Calculated mean nearest-neighbour distance, ionisation energy and band gap across films with (001) faces

For 10 films with (001) faces, the mean nearest-neighbour distance, ionisation energy and band gap listed here were calculated with r2SCAN, using VASP.

```
crystal,crystal structure,film,mean nearest-neighbour distance (Å),ionisation energy (eV),band gap (eV)
SiO2(001),C2/c,3.4 Å,1.6651,8.8,5.64
BiPO4(001),Cmcm,10.8 Å,1.6656,7.5,4.39
PbO2(001),rutile,6.8 Å,2.0903,7.1,0.38
In2O3(001),C2/m,19.8 Å,2.1155,6.7,1.35
AlGaInN3(001),P2_1,9.8 Å,1.8986,6.3,2.01
SnS2(001),Fd-3m,10.5 Å,2.5251,6.2,1.23
TlCl(001),rock salt,9.5 Å,3.1384,5.7,3.11
AlN(001),rock salt,14.2 Å,2.0097,4.9,3.89
Cu2S(001),P4_32_12,13.0 Å,2.2371,4.6,1.21
YN(001),rock salt,7.4 Å,2.3714,3.3,0.77
```

Between YN(001) and SiO2(001) lies the full spread in ionisation energy, from 3.3 eV to 8.8 eV. A larger mean nearest-neighbour distance is, for the most part, accompanied by a lower ionisation energy. Against this tendency, PbO2(001) has a larger mean nearest-neighbour distance than AlGaInN3(001) (2.0903 Å against 1.8986 Å) but a higher ionisation energy (7.1 eV against 6.3 eV). Among the 4 crystals that contain oxygen, the mean ionisation energy is 7.5 eV, compared with 5.2 eV for the remaining ones.